### Calculated density, mean nearest-neighbour distance and maximum zone-centre phonon frequency without LO shift for crystals of two elements

With TPSS in VASP 6.6.1, the density, mean nearest-neighbour distance and maximum zone-centre phonon frequency without LO shift were calculated for 12 crystals of two elements. The results are listed in the table. Unlike the other columns, the mean atomic mass is taken from the formula. No calculation is needed for it.

| crystal | structure | density (g/cm³) | mean nearest-neighbour distance (Å) | mean atomic mass (u) | max. phonon at Γ, no LO shift (cm⁻¹) |
|---|---|---|---|---|---|
| GeO2 | rutile | 5.94 | 1.91 | 35 | 820.2 |
| GaN | wurtzite | 5.99 | 1.96 | 42 | 675.4 |
| BAs | zinc blende | 5.12 | 2.08 | 43 | 682.5 |
| CrSi2 | P6_422 | 5.16 | 2.45 | 36 | 488.5 |
| AlAs | wurtzite | 3.64 | 2.47 | 51 | 354.5 |
| AlNi | CsCl type | 6.02 | 2.49 | 43 | 309.7 |
| CeN | rock salt | 8.02 | 2.52 | 77 | 319.8 |
| HgS | zinc blende | 7.12 | 2.60 | 116 | 151.7 |
| Mg2Si | antifluorite | 1.98 | 2.75 | 26 | 274.7 |
| ScRu | CsCl type | 7.46 | 2.76 | 73 | 223.9 |
| CdAg | CsCl type | 9.80 | 2.89 | 110 | 139.5 |
| LaBi3 | Cu3Au type | 10.22 | 3.53 | 191 | 101.6 |

A tendency is seen between mean nearest-neighbour distance and maximum zone-centre phonon frequency without LO shift. Where the mean nearest-neighbour distance is larger, the maximum zone-centre phonon frequency without LO shift is mostly lower. BAs is an exception. Its mean nearest-neighbour distance is larger than that of GaN (2.08 Å against 1.96 Å). Yet its maximum zone-centre phonon frequency without LO shift, 682.5 cm⁻¹, is higher than that of GaN, 675.4 cm⁻¹.